The 7 crystals of space group Amm2 considered here were each calculated with PET-OMAD-S, using UPET, and their formation energy, shear modulus and bulk modulus are collected in the table.

| crystal | formation energy (eV/atom) | shear modulus (GPa) | bulk modulus (GPa) |
|---|---|---|---|
| Ba2Ge5Sn | -0.411 | 20.16 | 36 |
| Be7HgTe2Se6 | -0.586 | 38.94 | 67 |
| Ti2Pd3MoGe3 | -0.580 | 62.53 | 172 |
| TiSi3C4 | -0.124 | 105.57 | 194 |
| TaCuTe3 | 0.079 | 22.13 | 54 |
| Nb3CN2 | -0.941 | 145.11 | 271 |
| TaNb2V3N6 | -1.280 | 181.77 | 309 |

Without exception, each crystal occupies the same position whether the table is ordered by shear modulus or by bulk modulus. TaNb2V3N6 shows the highest shear modulus in the set, 181.77 GPa, while the lowest shear modulus, 20.16 GPa, is found for Ba2Ge5Sn.